## Antimony-doped crystals: change in volume per atom and distance to the site's neighbours

Using MACE-MPA-0 as implemented in MACE, we obtain the change in volume per atom and distance to the site's neighbours of 9 antimony-doped crystals, shown in the table.

| crystal | crystal structure | defect | change in volume (%) | mean distance to neighbours (Å) |
|---|---|---|---|---|
| LiScS2 | R-3m | Sb-doped, cell of 28 atoms | 3.3 | 2.78 |
| PdSe | P4_2/m | Sb-doped, cell of 32 atoms | 2.3 | 2.78 |
| SiGe3 | R3m | Sb-doped, cell of 28 atoms | 2.0 | 2.64 |
| ZnSe | wurtzite | Sb-doped, +2% biaxial strain in the (0001) plane, cell of 36 atoms | 0.7 | 2.57 |
| Si3Ge | R3m | Sb-doped, +4.5% biaxial strain in the (0001) plane, cell of 28 atoms | 0.6 | 2.65 |
| SiGe4Sn3 | P-43m | Sb-doped, cell of 32 atoms | 0.3 | 2.67 |
| Bi2SeO2 | I4/mmm | Sb-doped, cell of 45 atoms | -0.2 | 2.15 |
| Zn2TeS | R3m | Sb-doped, cell of 28 atoms | -0.5 | 2.57 |
| Li6PtPb2 | P-62m | Sb-doped, cell of 27 atoms | -1.2 | 2.95 |

Across the table, the change in volume per atom does not follow the distance to the site's neighbours in any clear way. For the 3 crystals that contain selenium, we find a mean distance to the site's neighbours of 2.50 Å. The remaining crystals average 2.71 Å.